# Maximum atomic spin moment and mean nearest-neighbour distance of films with (111) faces

Calculated with r2SCAN in the unnamed plane-wave code, the maximum atomic spin moment and mean nearest-neighbour distance of 6 films with (111) faces are listed here.

| crystal | crystal structure | film | max. spin moment of an atom (μB) | mean nearest-neighbour distance (Å) |
|---|---|---|---|---|
| GdPt3(111) | Cu3Au type | 9.4 Å | 7.0 | 2.85 |
| GdScPt6(111) | – | 9 Å, Sc at the surface | 7.0 | 2.81 |
| MnPt3(111) | Cu3Au type | 11.3 Å | 4.2 | 2.73 |
| CoPt3(111) | Cu3Au type | 11.1 Å | 2.3 | 2.68 |
| VPt3(111) | Cu3Au type | 13.6 Å | 1.8 | 2.69 |
| MoO2(111) | fluorite | 8.5 Å | 1.4 | 2.10 |

As a rule, though not in every case, the crystals with a larger maximum atomic spin moment also have a larger mean nearest-neighbour distance. An exception is CoPt3(111). Its maximum atomic spin moment, 2.3 μB, is larger than that of VPt3(111), 1.8 μB, but its mean nearest-neighbour distance, 2.68 Å, is smaller than the 2.69 Å of VPt3(111).